## A survey of energy above the bulk and layer spacing in sheets that contain hafnium

What follows is a table of 8 sheets that contain hafnium, each given with its energy above the bulk and layer spacing. None of these figures was measured: they come from calculations with PET-MAD-S 1.6+D3(BJ), carried out in UPET.

```
crystal        form  energy above the bulk (J/m²)  layer spacing (Å)
HfSnSe4    2 layers                          0.32             6.2273
ZrHf3Se7S  2 layers                          0.34             6.1795
ZrHfSe2S2  2 layers                          0.36             6.0819
Hf3Se2S4   2 layers                          0.35             6.0137
ZrHfSeS3   2 layers                          0.35             5.9203
Hf3TiS8    2 layers                          0.39             5.8125
ZrHfS4     2 layers                          0.35             5.8110
HfPtS4     3 layers                          0.39             5.6869
```

As a rule, though not without exceptions, the layer spacing falls as the energy above the bulk rises. The trend fails for ZrHfSe2S2 against ZrHfSeS3: ZrHfSe2S2 leads in energy above the bulk (0.36 J/m² against 0.35 J/m²), but its layer spacing is larger (6.0819 Å against 5.9203 Å). A mean energy above the bulk of 0.34 J/m² is found for the 5 entries that contain selenium, compared with 0.38 J/m² for the rest.